Calculated Young's modulus and Poisson's ratio of crystals with the antifluorite structure

The table below lists the Young's modulus and Poisson's ratio of 12 crystals with the antifluorite structure. All values were calculated with PET-OMAD-S in UPET.

| crystal | Young's modulus (GPa) | Poisson's ratio |
|---|---|---|
| Be2C | 473.8 | 0.09 |
| Na2Se | 34.7 | 0.25 |
| K2S | 27.0 | 0.27 |
| Al2Cu | 136.1 | 0.27 |
| K2Se | 20.0 | 0.29 |
| Rb2Te | 15.3 | 0.29 |
| Al2Pt | 122.2 | 0.35 |
| In2Rh | 75.0 | 0.38 |
| In2Pd | 56.0 | 0.39 |
| Cd2Si | 41.9 | 0.39 |
| In2Au | 42.5 | 0.40 |
| Ga2Pt | 77.3 | 0.40 |

In this table, the Poisson's ratio and the Young's modulus show no clear relation to each other. The 3 crystals that contain indium have a mean Poisson's ratio of 0.39, against 0.29 for the rest.